Results for crystals that contain nitrogen: shear modulus, heat capacity at 300 K and density

The following values are calculated, not measured: shear modulus, heat capacity at 300 K and density for 11 crystals that contain nitrogen, obtained with PET-OMAD-S in UPET 0.3.1.

| crystal | shear modulus (GPa) | isobaric heat capacity at 300 K (J/(K·mol of atoms)) | density (g/cm³) |
|---|---|---|---|
| B2PN (Cm) | 178.44 | 13.2 | 3.198 |
| ZrHfN2 (P4/mmm) | 145.55 | 19.8 | 10.686 |
| Ti3InN4 (Pm-3m) | 136.90 | 19.4 | 6.402 |
| InBN2 (I-42d) | 120.45 | 15.1 | 6.679 |
| ScAlIn2N4 (R-3m) | 108.46 | 20.2 | 6.667 |
| GaAlN2 (P3m1) | 106.25 | 16.8 | 4.737 |
| ScGaN2 (R-3m) | 97.49 | 19.7 | 5.763 |
| Sc3AlN4 (Imm2) | 76.43 | 18.4 | 3.662 |
| TiN (zinc blende) | 71.55 | 18.4 | 4.366 |
| Lu3InN (Pm-3m) | 64.65 | 23.3 | 10.911 |
| InBAsN (R3m) | 61.11 | 18.7 | 6.027 |

The heat capacity at 300 K and the density broadly rise together. Crystals with a higher heat capacity at 300 K mostly also have a higher density. Compare ScGaN2 with InBN2. The heat capacity at 300 K is 19.7 J/(K·mol of atoms) for ScGaN2 and 15.1 J/(K·mol of atoms) for InBN2, so it is higher for ScGaN2, yet the density of ScGaN2, 5.763 g/cm³, is lower than the 6.679 g/cm³ of InBN2. Although the heat capacity at 300 K is almost identical for ZrHfN2 (19.8 J/(K·mol of atoms)) and ScGaN2 (19.7 J/(K·mol of atoms)), the density differs markedly: 10.686 g/cm³ against 5.763 g/cm³.